**Fermi velocity, density of states near the Fermi level and mean nearest-neighbour distance of crystals that contain niobium**

Below are 9 crystals that contain niobium with their Fermi velocity, density of states near the Fermi level and mean nearest-neighbour distance. We computed them with PBE, using CP2K. Mean atomic masses come from the formulas, not from the calculations.

```json
[
  {"crystal": "NbCrC2", "structure": "P4/mmm", "mean Fermi velocity (×10⁵ m/s)": 3.473, "DOS within 0.2 eV of the Fermi level (states/eV per atom)": 0.49, "mean atomic mass (u)": 42.2, "mean nearest-neighbour distance (Å)": 2.1610},
  {"crystal": "TiNbPC", "structure": "P4/mmm", "mean Fermi velocity (×10⁵ m/s)": 5.838, "DOS within 0.2 eV of the Fermi level (states/eV per atom)": 0.51, "mean atomic mass (u)": 45.9, "mean nearest-neighbour distance (Å)": 2.3534},
  {"crystal": "ZrNbC2", "structure": "P4/mmm", "mean Fermi velocity (×10⁵ m/s)": 6.672, "DOS within 0.2 eV of the Fermi level (states/eV per atom)": 0.32, "mean atomic mass (u)": 52.0, "mean nearest-neighbour distance (Å)": 2.2968},
  {"crystal": "NbC", "structure": "rock salt", "mean Fermi velocity (×10⁵ m/s)": 8.078, "DOS within 0.2 eV of the Fermi level (states/eV per atom)": 0.37, "mean atomic mass (u)": 52.5, "mean nearest-neighbour distance (Å)": 2.2397},
  {"crystal": "Nb2F", "structure": "Fmmm", "mean Fermi velocity (×10⁵ m/s)": 4.902, "DOS within 0.2 eV of the Fermi level (states/eV per atom)": 0.62, "mean atomic mass (u)": 68.3, "mean nearest-neighbour distance (Å)": 2.1114},
  {"crystal": "ZrNbSi", "structure": "P3m1", "mean Fermi velocity (×10⁵ m/s)": 4.255, "DOS within 0.2 eV of the Fermi level (states/eV per atom)": 0.66, "mean atomic mass (u)": 70.7, "mean nearest-neighbour distance (Å)": 2.5816},
  {"crystal": "YNb", "structure": "R-3m", "mean Fermi velocity (×10⁵ m/s)": 4.402, "DOS within 0.2 eV of the Fermi level (states/eV per atom)": 1.32, "mean atomic mass (u)": 90.9, "mean nearest-neighbour distance (Å)": 3.2167},
  {"crystal": "NbMo2", "structure": "P-3m1", "mean Fermi velocity (×10⁵ m/s)": 7.390, "DOS within 0.2 eV of the Fermi level (states/eV per atom)": 0.56, "mean atomic mass (u)": 94.9, "mean nearest-neighbour distance (Å)": 2.7713},
  {"crystal": "NbAg", "structure": "P4/nmm", "mean Fermi velocity (×10⁵ m/s)": 4.144, "DOS within 0.2 eV of the Fermi level (states/eV per atom)": 0.77, "mean atomic mass (u)": 100.4, "mean nearest-neighbour distance (Å)": 2.8079}
]
```

- YNb has the largest mean nearest-neighbour distance, at 3.2167 Å. Nb2F has the smallest mean nearest-neighbour distance, at 2.1114 Å.
- A larger mean nearest-neighbour distance tends to go with a higher mean atomic mass.
- The trend fails for TiNbPC and Nb2F. TiNbPC has the larger mean nearest-neighbour distance of the two, 2.3534 Å against 2.1114 Å. Still, its mean atomic mass is lower, at 45.9 u against 68.3 u.